# Point defects in crystals that contain titanium compared by distance to the site's neighbours, density of states near the Fermi level and change in volume per atom

Values: distance to the site's neighbours, density of states near the Fermi level and change in volume per atom of 10 point defects in crystals that contain titanium, obtained from PBEsol calculations run in SIESTA 5.4.2.

```
crystal     crystal structure                                             defect  mean distance to neighbours (Å)  DOS within 0.4 eV of the Fermi level (states/eV per atom)  change in volume (%)
Ti                       Cmmm  8.33% Hf, +3% biaxial strain in the (10-10) plane                            3.023                                                       1.15                 1.292
TiTaSi2                 P-6m2                                           11.1% Zr                            2.840                                                       0.50                 1.270
Ti2SiGe                  Cmmm                                             25% Nb                            2.820                                                       0.59                 2.065
Ti4NiRu5               P4/mmm                                             20% Fe                            2.707                                                       0.63                −1.597
ZrTiSi2                Pmn2_1                                             25% Ta                            2.652                                                       0.39                 0.123
ZrTiVN3                 P-3m1                                            16.7% S                            2.625                                                       0.62                 8.155
Zr4TiN5                  R-3m                                            6.67% S                            2.478                                                       0.36                 3.174
Ti8C5                    R-3m                                              20% P                            2.345                                                       0.49                 9.843
TiTa2Nb2N5               C2/m                                              20% O                            2.294                                                       0.35                 0.877
Ti2NbN3                  Pmmm                                            16.7% C                            2.130                                                       0.41                 0.875
```

These data show no clear trend of density of states near the Fermi level with change in volume per atom. The change in volume per atom ranges from −1.597 % for Ti4NiRu5 with 20% Fe to 9.843 % for Ti8C5 with 20% P. Ti with 8.33% Hf and TiTaSi2 with 11.1% Zr almost match in change in volume per atom (1.292 % against 1.270 %). Their densities of states near the Fermi level, 1.15 states/eV per atom and 0.50 states/eV per atom, do not.